## Values of volume per atom and elastic constant C33 for a set of crystals of space group P3m1 that contain sulfur

Here are 20 crystals of space group P3m1 that contain sulfur with their volume per atom and elastic constant C33, calculated with rVV10 using the unnamed code. As for the mean atomic mass, that is taken from the formula rather than calculated.

```
crystal      volume per atom (Å³)  mean atomic mass (u)  C33 (GPa)
ZrTiSe2S2                    22.9                  60.2         43
InGe2SbS5                    22.7                  60.2         44
Mo4TeS7                      19.4                  61.3         57
ZrSnSeS3                     24.3                  64.2         38
TiSnSe2S2                    23.3                  64.8         38
Ga4TeSeS2                    25.4                  68.7         38
V2TeSe2S                     21.6                  69.9         45
HfSnSeS3                     24.1                  78.7         38
VW3Se2S6                     19.1                  79.4         57
PtSO                         14.8                  81.0         68
Zr2TeSe2S                    26.7                  83.3         33
Pt4SeS3O4                    15.1                  85.0         71
HfSnSe2S2                    24.8                  86.5         38
Mo4Te3Se3S2                  22.4                  89.0         55
PtSnSe2S2                    22.8                  89.3         34
TaW3Se2S6                    19.6                  90.2         59
W4TeS7                       19.5                  90.6         57
In4TeSeS2                    30.4                  91.2         37
TaMoTe2S2                    23.0                  99.4         59
W4Te3Se3S2                   22.4                 118.3         56
```

Pt4SeS3O4 has the highest elastic constant C33 in the table, at 71 GPa, and Zr2TeSe2S the lowest, at 33 GPa. On the whole, the elastic constant C33 falls as the volume per atom rises in this table.

Compare TaMoTe2S2 with V2TeSe2S. The volume per atom of TaMoTe2S2 is larger (23.0 Å³ against 21.6 Å³), and still its elastic constant C33 of 59 GPa is higher than that of V2TeSe2S, which is 45 GPa. Averaged over the 5 crystals that contain tin, the elastic constant C33 comes to 37 GPa. For the rest it is 52 GPa. Take TiSnSe2S2 and TaMoTe2S2. Their volume per atom is almost equal (23.3 Å³ against 23.0 Å³), while their elastic constant C33 differs clearly (38 GPa against 59 GPa).